Calculations with LDA in GPAW 26.7.0 give the band gap and effective hole mass of the 8 crystals that contain niobium listed in the table below. A word on the structures: they were relaxed with PBE before the calculations reported here. The mean atomic mass needs no calculation of this kind, since the formula determines it.

| crystal | structure | mean atomic mass (u) | band gap (eV) | hole mass (mₑ) |
|---|---|---|---|---|
| Li2NbOF5 | P3_1 | 24.2 | 4.06 | 3.22 |
| Nb2O5 | Pmm2 | 38.0 | 1.28 | 1.93 |
| Li2TaNbO6 | R-3 | 38.4 | 2.71 | 1.71 |
| NaLiTaNbO6 | C2 | 40.0 | 3.78 | 1.98 |
| TaNbSe5 | Cm | 95.5 | 0.44 | 1.11 |
| Li2NbCo3O8 | R-3m | 29.4 | 0.63 | 2.73 |
| Li2NbBiO6 | R-3 | 41.2 | 1.27 | 2.17 |
| NbBiO4 | P-4m2 | 61.0 | 0.49 | 0.67 |

The largest effective hole mass in the table belongs to Li2NbOF5 (3.22 mₑ), the smallest to NbBiO4 (0.67 mₑ). On the whole, the effective hole mass is smaller where the mean atomic mass is higher. This is a tendency, not a strict law. Compare Li2NbBiO6 with Nb2O5. The mean atomic mass is 41.2 u for Li2NbBiO6 and 38.0 u for Nb2O5, so that of Li2NbBiO6 is higher. Even so, the effective hole mass of Li2NbBiO6, 2.17 mₑ, is larger than that of Nb2O5, 1.93 mₑ. The 5 crystals that contain lithium have a mean effective hole mass of 2.36 mₑ, the others one of 1.24 mₑ.